## Crystals that contain magnesium: density, mean nearest-neighbour distance and band gap

Here 12 crystals that contain magnesium are set side by side by their density, mean nearest-neighbour distance and band gap. Every value was computed with PBEsol using GPAW 26.7.0.

| crystal | structure | density (g/cm³) | mean nearest-neighbour distance (Å) | band gap (eV) |
|---|---|---|---|---|
| Mg5TeSe4 | I4/m | 4.40 | 2.6834 | 1.440 |
| MgHfS3 | P4mm | 4.00 | 2.4303 | 0.623 |
| LiMgHg | half-Heusler | 6.13 | 2.7318 | 0.000 |
| LuMg6Sc | P-6m2 | 3.31 | 3.1513 | 0.000 |
| LiMg | P4/mmm | 1.30 | 2.9624 | 0.000 |
| MgZnW2O8 | P2 | 7.42 | 1.8720 | 3.060 |
| Cs2MgCdBr6 | P-3m1 | 4.46 | 2.9089 | 3.242 |
| Na2MgSn | P6_3/mmc | 2.89 | 3.0877 | 0.000 |
| MgZn7O8 | Fm-3m | 6.55 | 2.1249 | 1.056 |
| MgZnBiSbN4 | I-4m2 | 8.05 | 2.2761 | 0.000 |
| CsRbMg2I3Br3 | P-6m2 | 4.07 | 2.9907 | 3.347 |
| Mg5Ag3 | Amm2 | 4.89 | 2.8160 | 0.000 |

Broadly speaking, a larger mean nearest-neighbour distance goes hand in hand with a lower density in this table. The trend does not always hold. Cs2MgCdBr6 has a larger mean nearest-neighbour distance than MgHfS3 (2.9089 Å against 2.4303 Å), yet its density is higher: 4.46 g/cm³ compared with 4.00 g/cm³.